HISS calculations in the unnamed plane-wave code supplied the band gap and ionisation energy of the 8 films with (100) faces in the following table. Geometries were taken from a prior relaxation with r2SCAN.

| crystal | crystal structure | film | band gap (eV) | ionisation energy (eV) |
|---|---|---|---|---|
| BaSrCa2Sb2O(100) | I4mm | 9.6 Å | 0.70 | 2.796 |
| Ag2S3(100) | Fdd2 | 6.0 Å | 2.18 | 6.605 |
| FeAsSe(100) | P2_1/c | 10.7 Å | 1.38 | 5.653 |
| CaPdBN(100) | P4/nmm | 13.1 Å | 0.38 | 3.315 |
| MgNb2S4(100) | Pnnm | 5.7 Å | 0.80 | 4.495 |
| V2O5(100) | Pmmn | 8.8 Å | 3.81 | 8.988 |
| Mg4NiO5(100) | C2/m | 17.1 Å | 0.99 | 4.458 |
| RhP2(100) | P2_1/c | 15.8 Å | 0.44 | 5.768 |

V2O5(100) shows the highest ionisation energy in the table (8.988 eV), BaSrCa2Sb2O(100) the lowest (2.796 eV). The band gap and the ionisation energy broadly go together: crystals whose band gap is larger mostly have a higher ionisation energy. An exception is Mg4NiO5(100): its band gap is larger than that of RhP2(100) (0.99 eV against 0.44 eV), yet its ionisation energy is lower (4.458 eV against 5.768 eV).